### Table of lattice parameter b and net spin moment per atom for crystals of space group Pmmm that contain platinum

This table gives the lattice parameter b and net spin moment per atom for 17 crystals of space group Pmmm that contain platinum. The values come from calculations with PBE, done in SIESTA 5.4.2.

| crystal | b (Å) | net moment per atom (μB) |
|---|---|---|
| Fe2Ni4PdPt | 3.6781 | 1.20 |
| LiFeNiPt | 3.7993 | 1.02 |
| MnFe4Pd2Pt | 3.8302 | 2.04 |
| MnFeNiPt | 3.8313 | 1.86 |
| Fe2NiPt | 3.6705 | 1.68 |
| NiPtRhRu | 3.7848 | 0.30 |
| MnNiPdPt | 3.8726 | 1.21 |
| CoNiCuPt | 3.7184 | 0.74 |
| MnNi4Pd2Pt | 3.7616 | 0.91 |
| Fe2PdPt | 3.7638 | 1.68 |
| FeNiPdPt | 3.8461 | 1.19 |
| Mn2Ni4PdPt | 3.7127 | 1.25 |
| Co2Ni4PdPt | 3.6734 | 0.92 |
| FeNi2Pt | 3.4965 | 1.15 |
| FePd2Pt | 3.8730 | 1.02 |
| FeCoNiPt | 3.6698 | 1.43 |
| MnNiPtRu | 3.7961 | 0.71 |

The net spin moment per atom is largest for MnFe4Pd2Pt, with 2.04 μB. It is smallest for NiPtRhRu, with 0.30 μB. No clear link between the lattice parameter b and the net spin moment per atom can be seen here.